Calculated formation energy, c-axis product of resistivity and mean free path and lattice parameter c for crystals of space group P4/nmm that contain vanadium

The table listed the formation energy, c-axis product of resistivity and mean free path and lattice parameter c of 8 crystals of space group P4/nmm that contain vanadium, calculated with PBEsol in VASP 6.6.1.

| crystal | formation energy (eV/atom) | c-axis product of resistivity and mean free path (×10⁻¹⁶ Ω m²) | c (Å) |
|---|---|---|---|
| TiVGe | -0.631 | 20.27 | 7.00 |
| VWN | -0.482 | 48.89 | 7.41 |
| TiVSi | -0.443 | 18.57 | 6.97 |
| VSiGe | -0.361 | 16.23 | 7.99 |
| V2Pd | -0.191 | 20.85 | 9.26 |
| VAu | -0.024 | 14.87 | 5.97 |
| VNiPd | 0.042 | 15.62 | 7.05 |
| NbV | 0.049 | 4.83 | 6.26 |

The table showed a tendency for crystals of higher formation energy to have a smaller c-axis product of resistivity and mean free path. An exception was V2Pd: its formation energy of -0.191 eV/atom was higher than the -0.443 eV/atom of TiVSi, yet its c-axis product of resistivity and mean free path, 20.85 ×10⁻¹⁶ Ω m², was larger than that of TiVSi, 18.57 ×10⁻¹⁶ Ω m². The c-axis product of resistivity and mean free path ranged from 4.83 ×10⁻¹⁶ Ω m² for NbV to 48.89 ×10⁻¹⁶ Ω m² for VWN.